The table holds work function and density of states near the Fermi level for 6 films that contain copper. The values come from r2SCAN+D3(BJ) calculations run in GPAW. Structures had been relaxed with PBEsol before these calculations.

| crystal | crystal structure | film | work function (eV) | DOS within 0.2 eV of the Fermi level (states/eV per atom) |
|---|---|---|---|---|
| Al2Cu(101) | I4/mcm | 9.4 Å | 4.61 | 0.348 |
| CuF2(010) | P2_1/c | 11.6 Å | 7.36 | 0.682 |
| Al5Cu7Sn2(11-20) | – | 10 Å, Sn at the surface | 4.42 | 0.201 |
| CuSn(001) | – | 7 Å, Sn at the surface | 3.81 | 0.276 |
| Cu3Se2(100) | P-42_1m | 9.4 Å | 5.64 | 0.665 |
| AlCu(11-20) | – | 10 Å, Al at the surface | 4.13 | 0.268 |

The tendency is clear but not strict: a larger work function usually means a higher density of states near the Fermi level. Compare Al5Cu7Sn2(11-20) with CuSn(001): work function 4.42 eV against 3.81 eV, density of states near the Fermi level 0.201 states/eV per atom against 0.276 states/eV per atom. The work function of Al5Cu7Sn2(11-20) is larger, yet its density of states near the Fermi level is lower. Work function ranges from 3.81 eV for CuSn(001) to 7.36 eV for CuF2(010).